### Calculated electron affinity and minimum direct gap of films with (010) faces

This table covers 11 films with (010) faces. For each, it gives the electron affinity and minimum direct gap. We calculated them with r2SCAN+D3(BJ)-ATM in the unnamed code.

| crystal | crystal structure | film | electron affinity (eV) | minimum direct gap (eV) |
|---|---|---|---|---|
| Ag2S3(010) | Fdd2 | 12.3 Å | 3.882 | 1.68 |
| TaNbO5(010) | P2_1/m | 7.7 Å | 3.797 | 3.43 |
| Sc2TaNbO8(010) | Cmmm | 10.4 Å | 4.843 | 2.48 |
| ZnHg2Te2Se(010) | – | 13 Å, Se at the surface | 4.452 | 0.73 |
| Nb2Se3(010) | P2_1/m | 5.2 Å | 4.481 | 0.36 |
| ZnHg2Te3(010) | – | 13 Å, Te at the surface | 4.092 | 0.95 |
| AlGa4InN6(010) | Cm | 14.7 Å | 4.087 | 2.12 |
| Cu2GeS3(010) | Cc | 11.3 Å | 4.392 | 0.74 |
| YNbO4(010) | C2/c | 16.4 Å | 3.571 | 3.91 |
| HfSiO4(010) | Cmmm | 9.8 Å | 5.430 | 1.67 |
| LaTaO4(010) | P2/c | 11.3 Å | 2.619 | 4.48 |

HfSiO4(010) has the largest electron affinity in the table, 5.430 eV. LaTaO4(010) has the smallest, 2.619 eV. The electron affinity and the minimum direct gap tend to move in opposite directions. A larger electron affinity usually goes with a smaller minimum direct gap. Sc2TaNbO8(010) and ZnHg2Te3(010) go against this trend. Sc2TaNbO8(010) has the larger electron affinity of the two, 4.843 eV against 4.092 eV. Yet its minimum direct gap is larger: 2.48 eV against 0.95 eV. HfSiO4(010) and ZnHg2Te2Se(010) also break the trend. HfSiO4(010) has the larger electron affinity, 5.430 eV compared with 4.452 eV. But its minimum direct gap, 1.67 eV, is larger than the 0.73 eV of ZnHg2Te2Se(010).